Films that contain oxygen: band gap and electron affinity

For 9 films that contain oxygen the calculated band gap and electron affinity are given below. The calculations used PBEsol+D3(BJ) and were run in SIESTA. The structures used here come from earlier relaxations with PBEsol.

\begin{tabular}{lrrrr}
\hline
crystal & crystal structure & film & band gap (eV) & electron affinity (eV) \\
\hline
Al2O3(100) & C2/m & 11.5 Å & 4.27 & 2.8 \\
MgGeO3(100) & Pnma & 5.1 Å & 2.09 & 4.0 \\
InGaZnO4(11-20) & R3m & 8.3 Å & 1.49 & 4.6 \\
SiO2(110) & C222\_1 & 13.1 Å & 2.05 & 4.8 \\
Ga2O3(100) & C2/m & 17.9 Å & 2.13 & 4.9 \\
SiGeO4(110) & I4\_1md & 4.3 Å & 3.14 & 5.4 \\
Sb2O3(001) & Pccn & 5.4 Å & 0.42 & 5.5 \\
SnO2(100) & I4/m & 16.0 Å & 0.77 & 6.3 \\
GeO2(110) & rutile & 12.5 Å & 1.37 & 6.5 \\
\hline
\end{tabular}

The band gap is largest for Al2O3(100), with 4.27 eV, and smallest for Sb2O3(001), with 0.42 eV. Broadly, a larger electron affinity comes with a smaller band gap in this table, although the pattern is not strict. For SiGeO4(110) and InGaZnO4(11-20) the order is different: SiGeO4(110) has the larger electron affinity (5.4 eV versus 4.6 eV), while its band gap (3.14 eV) is larger than that of InGaZnO4(11-20) (1.49 eV). A pair close in electron affinity but not in band gap is SiGeO4(110) and Sb2O3(001): electron affinity 5.4 eV and 5.5 eV, band gap 3.14 eV and 0.42 eV.